For 13 crystals of space group R3m, the volume per atom, formation energy and density were calculated with PBEsol using VASP, and the results are collected in the table below. The mean atomic mass is not a result of the calculations. It follows directly from the chemical formula.

```
crystal,volume per atom (Å³),formation energy (eV/atom),mean atomic mass (u),density (g/cm³)
AlGa3TlSb5,30.279,-0.037,104.93,5.755
Ge4SnSe5,22.708,-0.278,80.41,5.880
Ti4TaC2N3,9.804,-1.450,43.85,7.426
VBiO3,12.243,-1.766,61.58,8.353
Ga7Sb6As,27.712,-0.134,92.40,5.537
GeBiSbTe4,29.766,-0.021,130.54,7.282
Al4Ga4Sb7As,28.123,-0.126,82.13,4.849
HfTiC,14.362,-0.696,79.46,9.187
CuGeAsSe,21.507,-0.135,72.52,5.599
GaB3SbAs3,16.834,0.190,56.08,5.532
VInGeC,18.578,0.695,62.60,5.596
ZnGeAsP,21.169,-0.128,60.98,4.783
ScAl2Ga2N5,11.564,-1.136,30.84,4.428
```

The volume per atom and the mean atomic mass broadly move together. A crystal with a larger volume per atom will usually have a higher mean atomic mass, though not always. The trend does not hold everywhere. Compare ZnGeAsP and HfTiC, with a volume per atom of 21.169 Å³ and 14.362 Å³ respectively. Although ZnGeAsP has the larger volume per atom, its mean atomic mass of 60.98 u is lower than the 79.46 u found for HfTiC.